## Results for crystals of space group I4/mmm that contain gold: elastic constant C33, volume per atom and Debye temperature

The following table gives calculated values for 6 crystals of space group I4/mmm that contain gold: the elastic constant C33, volume per atom and Debye temperature, obtained with PBEsol in the unnamed code.

| crystal | C33 (GPa) | volume per atom (Å³) | elastic Debye temperature (K) |
|---|---|---|---|
| V8Au | 300.1 | 13.36 | 408.4 |
| Ta8Au | 283.6 | 17.54 | 268.4 |
| Nb8Au | 273.1 | 17.47 | 300.1 |
| LuAu2 | 246.2 | 19.28 | 216.4 |
| LiAu8 | 172.6 | 16.53 | 165.3 |
| InCuAu2 | 152.2 | 16.58 | 154.2 |

On the whole, the Debye temperature and the elastic constant C33 rise together: where the Debye temperature is higher, the elastic constant C33 is mostly higher too. Not every pair follows the tendency. Nb8Au has the higher Debye temperature (300.1 K, compared with 268.4 K for Ta8Au), yet its elastic constant C33 is lower (273.1 GPa, compared with 283.6 GPa). The elastic constant C33 ranges from 152.2 GPa for InCuAu2 to 300.1 GPa for V8Au.